## Table of electron affinity and minimum direct gap: films with (010) faces

I used CP2K with LDA to calculate the electron affinity and minimum direct gap of the 11 films with (010) faces in this table. The structures were relaxed beforehand with PBEsol, not with the method used here.

```
crystal,crystal structure,film,electron affinity (eV),minimum direct gap (eV)
Al2GaIn3As3P3(010),Cm,18.4 Å,4.27,1.1
Al2GaBSb2As2(010),Cm,10.0 Å,4.50,0.8
GaAlAs2(010),Cm,4.0 Å,3.83,1.9
Ga4InSb2As3(010),Cm,8.4 Å,4.05,1.0
CsRbSiI5Br(010),Imm2,11.9 Å,5.55,0.2
LaYSc2O6(010),Cm,6.9 Å,2.05,2.8
NaSc2AgO4(010),C2/m,6.4 Å,2.41,2.7
ScIn2Cu3O6(010),C2/m,14.8 Å,4.13,0.6
MgSiN2(010),Pna2_1,16.2 Å,2.85,3.3
Ga3AlN4(010),Cm,4.7 Å,4.41,1.4
Mg4ZnO5(010),Immm,6.3 Å,2.59,2.6
```

The electron affinity ranges from 2.05 eV for LaYSc2O6(010) to 5.55 eV for CsRbSiI5Br(010). On the whole, the electron affinity is smaller where the minimum direct gap is larger. An exception is MgSiN2(010): its minimum direct gap is larger than that of NaSc2AgO4(010) (3.3 eV against 2.7 eV), yet its electron affinity is larger (2.85 eV against 2.41 eV). Among the entries, 4 crystals contain oxygen. Their mean electron affinity is 2.79 eV, while the others average 4.21 eV.